## Density, Poisson's ratio and Debye temperature for a set of crystals that contain titanium

For 11 crystals that contain titanium, we calculated density, Poisson's ratio and Debye temperature with PET-OMat-S, using UPET 0.3.1. The results are given in the following table.

| crystal | structure | density (g/cm³) | Poisson's ratio | elastic Debye temperature (K) |
|---|---|---|---|---|
| TiNb5Co8Ag2 | P2/m | 8.819 | 0.365 | 336 |
| TiCoNiMo | F-43m | 8.372 | 0.347 | 395 |
| TiCu2Mo | Pmmm | 8.074 | 0.350 | 356 |
| Ti3AlCoNiRh2 | Amm2 | 7.335 | 0.401 | 304 |
| ZrTiNb2N4 | R3m | 7.211 | 0.309 | 595 |
| Hf4TiSi2GeO16 | P-4m2 | 6.878 | 0.320 | 519 |
| La2TiFeO6 | Fm-3m | 6.594 | 0.289 | 488 |
| ZrHfTi2Si4Ge4 | P2 | 6.515 | 0.218 | 461 |
| HfTi2VO8 | P-1 | 5.645 | 0.281 | 644 |
| TiCuPbH6 | F-43m | 5.414 | 0.336 | 305 |
| Ti2AlMoC2 | P6_3mc | 5.381 | 0.213 | 688 |

The density and the Poisson's ratio tend to rise together: a higher density usually comes with a higher Poisson's ratio. An exception is found in La2TiFeO6 and TiCuPbH6. The density is 6.594 g/cm³ for La2TiFeO6 and 5.414 g/cm³ for TiCuPbH6, so La2TiFeO6 has the higher density, while its Poisson's ratio, 0.289, is lower than that of TiCuPbH6, 0.336. The density ranges from 5.381 g/cm³ for Ti2AlMoC2 to 8.819 g/cm³ for TiNb5Co8Ag2.